Computed density, formation energy and shear modulus for a set of crystals that contain tin

The table lists the density, formation energy and shear modulus of 11 crystals that contain tin, which I calculated with SevenNet-l3i5 in SevenNet 0.13.0. The mean atomic mass requires no calculation beyond the formula itself.

| crystal | density (g/cm³) | mean atomic mass (u) | formation energy (eV/atom) | shear modulus (GPa) |
|---|---|---|---|---|
| Si4GeSn (Imm2) | 3.6 | 51 | 0.11 | 34 |
| KSn2BiO6 (Amm2) | 6.8 | 58 | -1.51 | 67 |
| Cu5Ag7Sn3Sb (Pmm2) | 9.1 | 97 | 0.05 | 12 |
| CoRu5Sn6 (C2/m) | 9.1 | 106 | -0.11 | 34 |
| BaSn2PbO6 (Amm2) | 7.8 | 68 | -1.77 | 71 |
| BaSrTiSnO6 (I-4) | 6.0 | 49 | -2.65 | 80 |
| Si3Sn5 (P3m1) | 4.8 | 85 | 0.17 | 16 |
| Mg2Zn4CdSnO8 (P1) | 5.1 | 42 | -1.58 | 20 |
| SiGeSnN4 (Pm) | 4.9 | 39 | -0.19 | 57 |
| Ba3Zr2SnO9 (P-3m1) | 6.3 | 57 | -2.90 | 88 |
| Ca3SnO (Pm-3m) | 3.7 | 51 | -1.63 | 32 |

The highest shear modulus I found is that of Ba3Zr2SnO9 (88 GPa). The lowest shear modulus is that of Cu5Ag7Sn3Sb (12 GPa). Crystals with a higher formation energy mostly have a lower shear modulus. This does not hold for SiGeSnN4 and Ca3SnO. With -0.19 eV/atom against -1.63 eV/atom, SiGeSnN4 has the higher formation energy, yet its shear modulus is higher: 57 GPa against 32 GPa. Si4GeSn and Mg2Zn4CdSnO8 are a further exception: Si4GeSn has the higher formation energy (0.11 eV/atom against -1.58 eV/atom), yet its shear modulus is higher than that of Mg2Zn4CdSnO8 (34 GPa against 20 GPa). Averaged over the 3 crystals that contain barium, the shear modulus is 80 GPa, against 34 GPa for the rest.